Point defects in crystals that contain gallium: outward shift of the neighbours and maximum shift of a host atom

Each of the 6 point defects in crystals that contain gallium below appears with its outward shift of the neighbours and maximum shift of a host atom. The values come from calculations with MACE-MPA-0 in MACE 0.3.16.

```
crystal     crystal structure                                               defect  mean outward shift of neighbours (Å)  max. shift of a host atom (Å)
ScAl2Ga3N6               P31m  N vacancy (next to 3 Ga and 1 Sc), cell of 35 atoms                                 −0.12                          0.132
GaIn5N6                  P3m1            N vacancy (site 6 of 6), cell of 35 atoms                                 −0.13                          0.132
AlGa2As3                 P3m1          As vacancy (next to 4 Ga), cell of 23 atoms                                 −0.37                          0.561
Ga2Cu                  P4/mmm                  Cu-on-Ga antisite, cell of 24 atoms                                 −0.06                          0.141
GaSe                        –           Se-on-Ga antisite, sheet, cell of 36 atoms                                  0.29                          0.369
GaAlN2                   P3m1                  Ga-on-Al antisite, cell of 36 atoms                                  0.05                          0.059
```

The As vacancy in AlGa2As3 has the smallest outward shift of the neighbours of the set and the Se-on-Ga antisite in GaSe the largest, with −0.37 Å and 0.29 Å. The outward shift of the neighbours and the maximum shift of a host atom show no clear relation in this table. Averaged over the 3 crystals that contain aluminium, the outward shift of the neighbours comes to −0.15 Å, compared with 0.03 Å for the rest.